### Calculated effective hole mass, minimum direct gap and formation energy for crystals that contain silicon

The table listed the effective hole mass, minimum direct gap and formation energy of 6 crystals that contain silicon, calculated with PBE+D3(BJ) in GPAW. Mean atomic masses were taken from the composition given by each formula and were not part of the calculated results.

| crystal | structure | hole mass (mₑ) | minimum direct gap (eV) | mean atomic mass (u) | formation energy (eV/atom) |
|---|---|---|---|---|---|
| Si4GeC5 | I-4 | 0.5 | 2.078 | 25 | -0.163 |
| SiSe2 | Ibam | 1.2 | 1.728 | 62 | -0.378 |
| Si3As2O9 | P6_3/m | 3.1 | 5.021 | 27 | -2.134 |
| Si4SnC5 | I-4 | 0.5 | 2.142 | 29 | -0.062 |
| SiC | zinc blende | 0.5 | 4.543 | 20 | -0.291 |
| SiSn3Se6S2 | P-3m1 | 1.9 | 0.735 | 77 | -0.382 |

The crystals with the larger effective hole mass generally had the lower formation energy. A mean effective hole mass of 0.5 mₑ was found for the 3 crystals that contain carbon, compared with 2.1 mₑ for the remainder.